I ran PBE calculations in VASP for 16 crystals that contain cadmium, and the table below gives the mean nearest-neighbour distance, formation energy and band gap that came out of them. The mean atomic mass follows from the formula of each crystal and is not one of the calculated results.

```
crystal	structure	mean nearest-neighbour distance (Å)	mean atomic mass (u)	formation energy (eV/atom)	band gap (eV)
Na2CdSe2O6	R-3m	1.919	37	-1.1986	3.461
HfCdO3	R3c	2.102	68	-2.5373	2.343
MgAl3InCdS8	R3m	2.466	42	-0.9629	1.869
MgCd2WO6	I4/m	2.027	53	-1.7966	1.704
Na2CdAu4S4	Ibam	2.477	98	-0.5028	1.494
Mg3Zn4CdSe8	Pm	2.522	67	-0.8856	1.413
Cd2P3Cl	C2/c	2.412	59	-0.3816	1.135
Zn2Cd3HgTe6	Cm	2.759	120	-0.3920	0.302
CsK3Cd2Hg2Sb4	Pm	3.167	114	-0.3832	0.000
Mg2CdSbCl3	P4/mmm	2.760	56	-1.0114	0.000
Mg2CdPI2Cl	P4/mmm	2.843	69	-0.7132	0.000
Cd5HgTe6	C2/m	2.883	127	-0.2473	0.000
TiCdNiCu	P4mm	2.606	71	-0.1700	0.000
Cd2CuAuPb2	F222	2.910	150	0.0059	0.000
MnCdO2	R-3m	2.274	50	-1.1382	0.000
CdHg3Te2SeS	Cm	2.692	135	-0.2347	0.000
```

The band gap and the mean nearest-neighbour distance broadly run against each other here, so that a larger band gap usually comes with a smaller mean nearest-neighbour distance. Zn2Cd3HgTe6 and MnCdO2 go against the trend. With a band gap of 0.302 eV, Zn2Cd3HgTe6 lies above MnCdO2 at 0.000 eV, while its mean nearest-neighbour distance is larger, at 2.759 Å against 2.274 Å. Calculations with PBE usually underestimate band gaps compared with measurements.